Films with (11-20) faces: electron affinity, ionisation energy and band gap

In the table, 9 films with (11-20) faces are given with their electron affinity, ionisation energy and band gap, which were obtained from PBEsol calculations in Quantum ESPRESSO. Prior to these calculations, the structures were relaxed with PBE.

| crystal | crystal structure | film | electron affinity (eV) | ionisation energy (eV) | band gap (eV) |
|---|---|---|---|---|---|
| CdHgS2(11-20) | R3m | 6.3 Å | 4.6 | 5.8 | 1.208 |
| CuAgCl2(11-20) | P3m1 | 5.9 Å | 4.1 | 5.6 | 1.525 |
| AlAs(11-20) | wurtzite | 6.1 Å | 4.5 | 5.5 | 0.971 |
| Al2PN(11-20) | P3m1 | 8.7 Å | 4.0 | 5.1 | 1.045 |
| Si3Sn(11-20) | P3m1 | 8.1 Å, H-capped | 3.3 | 4.8 | 1.445 |
| Li2ZnCdP2(11-20) | R3m | 4.2 Å | 2.8 | 4.2 | 1.406 |
| SrSnSe2(11-20) | R-3m | 8.8 Å | 2.6 | 4.1 | 1.531 |
| Sr2SO(11-20) | R-3m | 5.9 Å | 2.4 | 3.9 | 1.479 |
| Li3LaSeC(11-20) | P3m1 | 4.0 Å | 2.4 | 3.0 | 0.525 |

In this table, electron affinity and band gap do not appear to be related in any clear way. The band gap of SrSnSe2(11-20), 1.531 eV, is the largest value in the table. At the other end, 0.525 eV is obtained for Li3LaSeC(11-20).